The density of states near the Fermi level and change in volume per atom below are computed values. We got them with LDA in VASP, for 7 antimony-doped crystals.

| crystal | crystal structure | defect | DOS within 0.4 eV of the Fermi level (states/eV per atom) | change in volume (%) |
|---|---|---|---|---|
| Li6PtPb2 | P-62m | Sb-doped, cell of 27 atoms | 0.25 | −0.12 |
| Si3GeSnC3 | P3m1 | Sb-doped, cell of 32 atoms | 0.20 | 0.73 |
| GaIn5As3N3 | P31m | Sb-doped, cell of 36 atoms | 0.25 | 1.12 |
| Si | I4_1/amd | Sb-doped, cell of 48 atoms | 0.38 | 1.82 |
| TaSiC2 | P3m1 | Sb-doped, cell of 36 atoms | 0.36 | 2.06 |
| WMo3N4 | P-3m1 | Sb-doped, cell of 32 atoms | 0.38 | 2.44 |
| MnNiP | P-62m | Sb-doped, cell of 27 atoms | 0.80 | 4.27 |

The density of states near the Fermi level runs from 0.20 states/eV per atom for Sb-doped Si3GeSnC3 up to 0.80 states/eV per atom for Sb-doped MnNiP. Put the density of states near the Fermi level next to the change in volume per atom. Mostly, when one goes up, so does the other. Here's an exception. The density of states near the Fermi level of Sb-doped Li6PtPb2, 0.25 states/eV per atom, is higher than the 0.20 states/eV per atom of Sb-doped Si3GeSnC3. Even so, the change in volume per atom of Sb-doped Li6PtPb2 is smaller: −0.12 %, where Sb-doped Si3GeSnC3 has 0.73 %.